Using PBEsol as implemented in VASP, we computed the Young's modulus, lattice thermal conductivity at 300 K and birefringence of 6 crystals that contain calcium. The table below summarizes these values.

```
crystal           Young's modulus (GPa)  lattice thermal conductivity at 300 K (W/(m K))  birefringence, extraordinary less ordinary index
CaF2 (fluorite)                  108.77                                             9.57                                              0.00
Ca3AsCl3 (Pm-3m)                  66.62                                             3.50                                              0.00
Ca2MgS3 (P-3m1)                  105.06                                            10.67                                              0.01
CaSnB2O6 (R-3)                   156.04                                            10.38                                             −0.15
CaClF (P4/nmm)                    77.13                                             3.42                                             −0.03
CaO (rock salt)                  195.43                                            26.20                                              0.00
```

As a rule, though not without exceptions, a higher Young's modulus goes along with a higher lattice thermal conductivity at 300 K in this set. An exception is CaF2: its Young's modulus is higher than that of Ca2MgS3 (108.77 GPa against 105.06 GPa), yet its lattice thermal conductivity at 300 K is lower (9.57 W/(m K) against 10.67 W/(m K)). Of all the entries, CaO reaches the highest Young's modulus, 195.43 GPa, whereas Ca3AsCl3 shows the lowest, 66.62 GPa.